Densities of states near the Fermi level of crystals of space group Immm

Using SIESTA with WC, we obtained the densities of states near the Fermi level of 14 crystals of space group Immm, listed in the table below. The crystal structures had been relaxed with PBE before these calculations. No calculation was needed for the mean atomic mass, which follows from the formula.

```
crystal    DOS within 0.2 eV of the Fermi level (states/eV per atom)  mean atomic mass (u)
Zr2HfCN2                                                       0.271                 66.83
Ga4Mo                                                          0.342                 74.97
Ti3CN2                                                         0.361                 30.60
Ga4W                                                           0.371                 92.55
ZrNb2N3                                                        0.387                 53.18
TaNb2N3                                                        0.447                 68.13
Zr2TiS6                                                        0.448                 46.96
CrGa4                                                          0.477                 66.18
Mg2CuO3                                                        0.532                 26.69
Nb2MoN3                                                        0.578                 53.96
Nb2VN3                                                         0.587                 46.46
Zr2TiSe6                                                       0.593                 78.24
ZrTi2V2N5                                                      0.601                 35.89
Ni2Pd                                                          1.708                 74.60
```

Ni2Pd reaches the highest density of states near the Fermi level in the table (1.708 states/eV per atom), while Zr2HfCN2 has the lowest (0.271 states/eV per atom). Knowing the density of states near the Fermi level of a crystal here says little about its mean atomic mass. With densities of states near the Fermi level of 0.587 states/eV per atom and 0.593 states/eV per atom, Nb2VN3 and Zr2TiSe6 are close in density of states near the Fermi level. Their mean atomic masses differ clearly, at 46.46 u and 78.24 u.